## Crystals that contain sulfur: formation energy and mean nearest-neighbour distance

I calculated the formation energy and mean nearest-neighbour distance of 12 crystals that contain sulfur with r2SCAN+D3(BJ) in VASP 6.6.1, and the results are in the table below.

<table>
<tr><th>crystal</th><th>structure</th><th>formation energy (eV/atom)</th><th>mean nearest-neighbour distance (Å)</th></tr>
<tr><td>Mg3HgSe2S2</td><td>Cmm2</td><td>-1.234</td><td>2.4885</td></tr>
<tr><td>ZrSn2S6</td><td>C2/m</td><td>-0.965</td><td>2.5589</td></tr>
<tr><td>Pt2TeS3</td><td>P-3m1</td><td>-0.460</td><td>2.4368</td></tr>
<tr><td>GaIn2SeS3</td><td>P3m1</td><td>-0.658</td><td>2.4527</td></tr>
<tr><td>BiS2</td><td>Pa-3</td><td>-0.091</td><td>2.7881</td></tr>
<tr><td>ReMo3S8</td><td>P-6m2</td><td>-0.886</td><td>2.3980</td></tr>
<tr><td>Hf3Te2Se3S</td><td>Cm</td><td>-1.416</td><td>2.6637</td></tr>
<tr><td>HfTiSe3S</td><td>C2/m</td><td>-1.507</td><td>2.5631</td></tr>
<tr><td>Bi4SeS</td><td>P-3m1</td><td>-0.186</td><td>2.9641</td></tr>
<tr><td>Hg4SeS3</td><td>Pm</td><td>-0.230</td><td>2.3926</td></tr>
<tr><td>MnS2</td><td>P-1</td><td>-0.559</td><td>2.2034</td></tr>
<tr><td>TaWSe2S2</td><td>Pm</td><td>-0.932</td><td>2.4606</td></tr>
</table>

I don't see a clear connection between the mean nearest-neighbour distance and the formation energy in these results. Compare ReMo3S8 and Hg4SeS3. Their mean nearest-neighbour distances are 2.3980 Å and 2.3926 Å, nearly equal, but their formation energies are -0.886 eV/atom and -0.230 eV/atom. The smallest mean nearest-neighbour distance belongs to MnS2, at 2.2034 Å. The largest belongs to Bi4SeS, at 2.9641 Å.